# Calculated refractive index and band gap of crystals of three elements

What follows is a table of 7 crystals of three elements. The refractive index and band gap given for each were calculated in the unnamed plane-wave code with PBEsol. A word on the structures: they were relaxed with PBE before the calculations reported here.

```
crystal  structure  long-wavelength refractive index  band gap (eV)
ZrSiO4    I4_1/amd                             2.055          4.536
SrSb2O6      P-31m                             1.887          2.731
CaSb2O6      P-31m                             1.923          2.646
PbZrO3        P4mm                             2.478          2.143
PbSb2O6      P-31m                             2.141          1.915
PbTiO3        P4mm                             2.500          1.896
AlCuS2       I-42d                             2.613          1.575
```

The largest band gap in the table belongs to ZrSiO4 (4.536 eV), the smallest to AlCuS2 (1.575 eV). On the whole, the refractive index is lower where the band gap is larger. This is a tendency, not a strict law.

ZrSiO4 is an exception: its band gap is larger than that of SrSb2O6 (4.536 eV against 2.731 eV), yet its refractive index is higher, 2.055 against 1.887. If we separate the 3 crystals that contain lead from the rest, the mean band gap is 1.985 eV in the first group and 2.872 eV in the second.